### Surface energy, mean nearest-neighbour distance, band gap and work function of films with (11-20) faces

The table lists the surface energy, mean nearest-neighbour distance, band gap and work function of 8 films with (11-20) faces, calculated with LDA in the unnamed code.

```
crystal          crystal structure   film  surface energy (J/m²)  mean nearest-neighbour distance (Å)  band gap (eV)  work function (eV)
LiNbO2(11-20)             P6_3/mmc  5.7 Å                    2.6                               1.9444           0.00               3.195
TaNbC2(11-20)                P-6m2  4.5 Å                    3.0                               2.0844           0.00               4.188
CdNiO2(11-20)                 P3m1  4.9 Å                    0.8                               1.8867           0.00               4.849
TaPbS2(11-20)             P6_3/mmc  8.2 Å                    1.4                               2.5035           0.00               4.218
Al7Ga(11-20)                  R-3m  4.1 Å                    1.1                               2.8116           0.00               4.365
HfWN2(11-20)                 P-6m2  4.4 Å                    3.0                               2.0708           0.00               4.269
CoPt(11-20)                   R-3m  9.3 Å                    2.6                               2.4925           0.00               5.103
CaMn2AsP(11-20)               P3m1  7.5 Å                    1.4                               2.3445           0.00               3.976
```

No clear trend links work function and mean nearest-neighbour distance across these crystals. TaNbC2(11-20) (4.188 eV) and TaPbS2(11-20) (4.218 eV) nearly match in work function. In mean nearest-neighbour distance they differ clearly, 2.0844 Å against 2.5035 Å. Al7Ga(11-20) has the largest mean nearest-neighbour distance in the table (2.8116 Å), and CdNiO2(11-20) has the smallest (1.8867 Å).